Here we compare 8 crystals that contain phosphorus by their minimum direct gaps. The values are not measured but calculated, with PBE0 in Quantum ESPRESSO. All structures had first been relaxed with PBEsol, and the calculations were then done on them. The mean atomic mass follows from the formula of each crystal and is not among the calculated results.

\begin{tabular}{lrrr}
\hline
crystal & structure & minimum direct gap (eV) & mean atomic mass (u) \\
\hline
BPO4 & I-4 & 10.34 & 17.6 \\
BPS4 & I-4 & 4.04 & 28.3 \\
Ca3P2 & P-3m1 & 3.08 & 36.4 \\
Ca3PCl3 & Pm-3m & 3.43 & 36.8 \\
FeP2 & Pnnm & 2.45 & 39.3 \\
RuP2 & Pnnm & 2.47 & 54.3 \\
Sr3PCl3 & Pm-3m & 3.10 & 57.2 \\
OsP2 & Pnnm & 2.52 & 84.1 \\
\hline
\end{tabular}

No crystal in the table exceeds BPO4 in minimum direct gap, which reaches 10.34 eV there, and none falls below FeP2, at 2.45 eV. Crystals with a higher mean atomic mass mostly have a smaller minimum direct gap. Compare Sr3PCl3 with FeP2. The mean atomic mass of Sr3PCl3 is 57.2 u, that of FeP2 39.3 u, and yet the minimum direct gap of Sr3PCl3 (3.10 eV) is larger than that of FeP2 (2.45 eV).